Crystals that contain copper compared by net spin moment per atom, density and formation energy

The table below gives the net spin moment per atom, density and formation energy of 6 crystals that contain copper, calculated with vdW-DF-C09 in SIESTA. The mean atomic mass follows from the formula of each crystal and was not calculated.

```json
[
  {"crystal": "MnAlCu2", "structure": "Heusler", "net moment per atom (μB)": 0.849, "mean atomic mass (u)": 52.25, "density (g/cm³)": 6.97, "formation energy (eV/atom)": -0.107},
  {"crystal": "Na4CuPdF8", "structure": "P-1", "net moment per atom (μB)": 0.071, "mean atomic mass (u)": 29.57, "density (g/cm³)": 3.88, "formation energy (eV/atom)": -2.322},
  {"crystal": "Zn5CuO6", "structure": "P3m1", "net moment per atom (μB)": 0.000, "mean atomic mass (u)": 40.54, "density (g/cm³)": 5.72, "formation energy (eV/atom)": -1.446},
  {"crystal": "Co2NiCu", "structure": "Pmm2", "net moment per atom (μB)": 0.939, "mean atomic mass (u)": 60.03, "density (g/cm³)": 9.34, "formation energy (eV/atom)": 0.098},
  {"crystal": "Na2CuF4", "structure": "P2_1/c", "net moment per atom (μB)": 0.143, "mean atomic mass (u)": 26.50, "density (g/cm³)": 3.61, "formation energy (eV/atom)": -2.402},
  {"crystal": "CoCu3", "structure": "P4/mmm", "net moment per atom (μB)": 0.333, "mean atomic mass (u)": 62.39, "density (g/cm³)": 9.23, "formation energy (eV/atom)": 0.184}
]
```

The highest formation energy in the table belongs to CoCu3, at 0.184 eV/atom, and the lowest to Na2CuF4, at -2.402 eV/atom. Every crystal holds the same place in the ranking by formation energy as in the ranking by mean atomic mass.